The table below lists the ionisation energy and band gap of 10 films with (001) faces that contain sulfur. All values were calculated with r2SCAN in the unnamed code.

```
crystal           crystal structure                    film  ionisation energy (eV)  band gap (eV)
CaSO4(001)                     Cmcm                  10.5 Å                    7.45            6.3
Ag2SO3(001)                  P2_1/c                   9.4 Å                    6.21            2.9
KNa2SbS4(001)                 I-42m                   3.9 Å                    6.46            2.9
Ba2SrS3(001)                   Immm                  13.2 Å                    3.87            2.4
BaTiS4(001)                    C2/c                  13.9 Å                    5.44            1.6
La5Bi5S2O18(001)                  –  10 Å, S at the surface                    6.12            0.7
TaInSe2S2(001)               P2_1/c                   9.5 Å                    5.09            0.4
Bi2SO2(001)                    Pnnm                   5.7 Å                    5.01            0.4
RuS2(001)                      Pnnm                  14.4 Å                    5.01            0.3
MgNb2S4(001)                   Pnnm                   8.4 Å                    4.35            0.2
```

The smallest band gap in this set, 0.2 eV, belongs to MgNb2S4(001), and the largest band gap, 6.3 eV, belongs to CaSO4(001). In general, the ionisation energy tends to be higher where the band gap is larger. This is a tendency, not a strict rule. An exception to this tendency is formed by Ba2SrS3(001) and TaInSe2S2(001). The band gap of Ba2SrS3(001) is larger (2.4 eV against 0.4 eV), yet its ionisation energy (3.87 eV) is lower than that of TaInSe2S2(001) (5.09 eV).